## Computed formation energy and mean nearest-neighbour distance: crystals that contain nickel

This table holds calculated formation energy and mean nearest-neighbour distance of 13 crystals that contain nickel. Method: PBEsol, program: Quantum ESPRESSO 7.5.

| crystal | structure | formation energy (eV/atom) | mean nearest-neighbour distance (Å) |
|---|---|---|---|
| NiIrRu2 | P-6m2 | 0.080 | 2.57 |
| BaSrNiWO6 | F-43m | -2.363 | 2.11 |
| CoNiSi2 | Pmn2_1 | -0.602 | 2.25 |
| Al3NiCu | P3m1 | -0.430 | 2.42 |
| NiPt2 | fluorite | 0.280 | 2.46 |
| MnFeCo6Ni6Pt2 | I-42m | -0.017 | 2.48 |
| VNi2Si | Heusler | -0.406 | 2.44 |
| NiPdTe2Se2 | P2 | -0.280 | 2.48 |
| Ni3PdGe4 | Pm | -0.386 | 2.36 |
| Ti3CoNi2Si2Ge | Pm | -0.807 | 2.40 |
| Ni2ReSi | Heusler | 0.071 | 2.48 |
| NiRu4Si10 | I4/m | -0.469 | 2.35 |
| FeNiGe2 | Pmn2_1 | -0.253 | 2.32 |

The highest formation energy belongs to NiPt2 (0.280 eV/atom), the lowest to BaSrNiWO6 (-2.363 eV/atom). A higher formation energy is mostly found in crystals whose mean nearest-neighbour distance is larger. Al3NiCu does not fit this trend. Its mean nearest-neighbour distance is larger than that of FeNiGe2 (2.42 Å against 2.32 Å), yet its formation energy is lower (-0.430 eV/atom against -0.253 eV/atom).